**Crystals of space group P3m1: transverse speed of sound, mean nearest-neighbour distance and minimum optical phonon frequency**

This table gives transverse speed of sound, mean nearest-neighbour distance and minimum optical phonon frequency for 12 crystals of space group P3m1. They were computed in MACE at the MACE-MPA-0 level.

```
crystal      transverse speed of sound (km/s)  mean nearest-neighbour distance (Å)  min. optical phonon at Γ (cm⁻¹)
Nb3W2Mo                                  2.57                                2.793                              136
GaIn3Sb2As2                              1.93                                2.684                               31
Hg6TeSe3S2                               1.34                                2.680                               15
EuAl2GaAs                                1.63                                2.669                               74
Ca2CdHgS4                                1.41                                2.637                               16
CrCoTeSe                                 1.90                                2.599                              104
HfNbCN                                   3.81                                2.248                              149
VMoSiC                                   3.37                                2.227                              151
CaTiSO2                                  3.29                                2.137                              141
SiGePbC                                  1.75                                2.115                               63
Ti2NbSiC4                                3.46                                2.006                               80
NbCrN2                                   3.03                                1.921                              124
```

At 151 cm⁻¹, the minimum optical phonon frequency of VMoSiC is the highest in the table. The lowest is that of Hg6TeSe3S2, at 15 cm⁻¹. A higher transverse speed of sound is, as a rule, accompanied by a higher minimum optical phonon frequency. Compare Ti2NbSiC4 and Nb3W2Mo: the transverse speed of sound is 3.46 km/s for Ti2NbSiC4 and 2.57 km/s for Nb3W2Mo, while the minimum optical phonon frequency is 80 cm⁻¹ and 136 cm⁻¹. So the crystal with the higher transverse speed of sound here has the lower minimum optical phonon frequency. Another case runs against the trend: GaIn3Sb2As2 has a higher transverse speed of sound than EuAl2GaAs (1.93 km/s and 1.63 km/s), but the minimum optical phonon frequency of GaIn3Sb2As2 is lower, with 31 cm⁻¹ against 74 cm⁻¹. Splitting the table gives a mean minimum optical phonon frequency of 122 cm⁻¹ for the 4 crystals that contain niobium and 74 cm⁻¹ for all others.